# Band gap, density and mean nearest-neighbour distance in a set of crystals with the rock-salt structure

For 7 crystals with the rock-salt structure, the band gap, density and mean nearest-neighbour distance were calculated with SCAN using VASP, and the results are given below. The column for mean atomic mass follows from the formula of each crystal and does not depend on the calculations.

| crystal | band gap (eV) | mean atomic mass (u) | density (g/cm³) | mean nearest-neighbour distance (Å) |
|---|---|---|---|---|
| KCl | 5.830 | 37.27 | 2.017 | 3.13 |
| NbAs | 0.000 | 83.91 | 7.705 | 2.62 |
| KBr | 5.057 | 59.50 | 2.778 | 3.29 |
| AuS | 0.000 | 114.52 | 10.847 | 2.60 |
| KI | 4.558 | 83.00 | 3.136 | 3.53 |
| KF | 6.889 | 29.05 | 2.599 | 2.65 |
| ScAs | 0.000 | 59.94 | 4.858 | 2.74 |

As a tendency, the density decreases as the band gap increases, so crystals with a larger band gap mostly show a lower density. Compared with KCl, KF has a larger band gap (6.889 eV against 5.830 eV) but a higher density (2.599 g/cm³ against 2.017 g/cm³), which runs against the trend. For KF 6.889 eV, KCl 5.830 eV, KBr 5.057 eV, KI 4.558 eV, one element goes down its group from crystal to crystal, and each step lowers the band gap. For the 4 crystals that contain potassium, the mean band gap comes to 5.583 eV. The remaining crystals have a mean of 0.000 eV.